Density and mean nearest-neighbour distance of crystals that contain carbon

In this section I turn to 7 crystals that contain carbon. Their density and mean nearest-neighbour distance, as listed below, come from calculations with MACE-MPA-0 that I carried out in MACE. The mean atomic mass is derived from the formula of each crystal and not from the calculations.

| crystal | structure | mean atomic mass (u) | density (g/cm³) | mean nearest-neighbour distance (Å) |
|---|---|---|---|---|
| Ta8BC3 | P422 | 124.54 | 15.66 | 2.412 |
| Hf2CN | P4/mmm | 95.75 | 13.33 | 2.271 |
| Ta3NbC4 | P4/mmm | 85.47 | 12.62 | 2.225 |
| Hf3C2 | P6_3/mmc | 111.90 | 12.20 | 2.245 |
| HfC2 | P6/mmm | 67.50 | 12.15 | 2.028 |
| LuNiC2 | Amm2 | 64.42 | 9.12 | 1.821 |
| ScNi6Te2C2 | Pm | 61.49 | 7.01 | 2.009 |

On the whole, crystals with a larger mean nearest-neighbour distance also have a higher mean atomic mass, although the rule is not without exceptions. Consider Hf2CN and Hf3C2. The mean nearest-neighbour distance is 2.271 Å for Hf2CN and 2.245 Å for Hf3C2, so Hf2CN has the larger mean nearest-neighbour distance. Its mean atomic mass, however, is lower: 95.75 u, as against 111.90 u. Of the crystals in the table, Ta8BC3 has the largest mean nearest-neighbour distance, 2.412 Å, and LuNiC2 the smallest, 1.821 Å.